### Calculated values of Debye temperature, mean nearest-neighbour distance and elastic constant C12 for a set of crystals with the rock-salt structure

The table below lists the Debye temperature, mean nearest-neighbour distance and elastic constant C12 of 9 crystals with the rock-salt structure, all calculated with PBEsol in VASP.

```
crystal  elastic Debye temperature (K)  mean nearest-neighbour distance (Å)  C12 (GPa)
TbBi                               178                               3.1394      11.37
GdSb                               227                               3.0864      13.45
GaTe                               213                               2.9025      30.96
LiBr                               279                               2.7049      17.00
CuBr                               199                               2.6327      54.76
MnSe                               310                               2.6174      16.99
PbO                                247                               2.5758      61.08
YO                                 520                               2.3788      60.54
VB                                 829                               2.1237      76.55
```

Looking at elastic constant C12 and mean nearest-neighbour distance side by side, most crystals with a higher elastic constant C12 show a smaller mean nearest-neighbour distance. An example that goes the other way: the elastic constant C12 of GaTe (30.96 GPa) is higher than that of MnSe (16.99 GPa), and still GaTe has a larger mean nearest-neighbour distance, 2.9025 Å compared with 2.6174 Å. Of all entries, VB has the smallest mean nearest-neighbour distance and TbBi the largest, at 2.1237 Å and 3.1394 Å respectively.